# Crystals of space group Imm2: bulk modulus, Young's modulus and density

For 16 crystals of space group Imm2, the table gives the bulk modulus, Young's modulus and density as calculated with PET-MAD-S 1.6. The calculations were run in UPET.

| crystal | bulk modulus (GPa) | Young's modulus (GPa) | density (g/cm³) |
|---|---|---|---|
| TaNbBi2 | 122.11 | 164.8 | 12.523 |
| ScHfV2W2 | 150.77 | 165.7 | 11.051 |
| TaNbAs2 | 155.12 | 228.9 | 10.071 |
| TaNbSb2 | 119.10 | 141.1 | 10.040 |
| HfTi2CN2 | 244.36 | 395.3 | 8.242 |
| AlCu2Ag | 119.78 | 118.4 | 8.006 |
| TiNb2CN2 | 274.31 | 352.7 | 7.126 |
| In2BAsN2 | 122.44 | 122.4 | 6.418 |
| V2SeS | 146.80 | 201.9 | 6.135 |
| SrZn2Ga2 | 55.73 | 84.2 | 5.927 |
| Al2GaBi2P | 51.11 | 73.7 | 5.699 |
| Ba2SiGe3 | 41.78 | 62.5 | 5.258 |
| Ga4InSb3P2 | 55.86 | 82.9 | 5.194 |
| AlGa2SbAs2 | 60.01 | 90.0 | 4.875 |
| Al3In2As3P2 | 66.59 | 90.6 | 4.140 |
| Al2B3As2P3 | 109.07 | 186.2 | 3.481 |

The density ranges from 3.481 g/cm³ for Al2B3As2P3 to 12.523 g/cm³ for TaNbBi2. There is a general tendency for the density and the bulk modulus to rise together, though not in every case. Compare TaNbBi2 and TiNb2CN2: the density is higher for TaNbBi2 (12.523 g/cm³, against 7.126 g/cm³), but the bulk modulus is lower (122.11 GPa, against 274.31 GPa). Of Al2GaBi2P and Al2B3As2P3, Al2GaBi2P has the higher density, 5.699 g/cm³ to 3.481 g/cm³, and still its bulk modulus (51.11 GPa) is lower than that of Al2B3As2P3 (109.07 GPa). So this pair breaks the tendency too. No uniform trend of the density accompanies the steps down the group in TaNbAs2 10.071 g/cm³, TaNbSb2 10.040 g/cm³, TaNbBi2 12.523 g/cm³.